### Computed values of volume per atom and density across crystals of space group Imm2

For 6 crystals of space group Imm2, the volume per atom and density were calculated with SG4 using VASP. The results are collected in the following table. The mean atomic mass is obtained from the composition and does not depend on the calculations.

| crystal | mean atomic mass (u) | volume per atom (Å³) | density (g/cm³) |
|---|---|---|---|
| HfAu7Pt | 194.71 | 17.003 | 19.015 |
| Cu2SnS3 | 57.00 | 19.463 | 4.863 |
| Al2Ga3As5 | 63.77 | 22.643 | 4.677 |
| In4Cu4Se7S | 81.15 | 23.622 | 5.704 |
| Ga3In2As5 | 81.34 | 24.676 | 5.474 |
| Cu2SnTe3 | 104.77 | 27.848 | 6.247 |

Of the crystals in the table, Cu2SnTe3 has the largest volume per atom at 27.848 Å³, and HfAu7Pt the smallest at 17.003 Å³. In this table, the mean atomic mass shows no clear dependence on the volume per atom.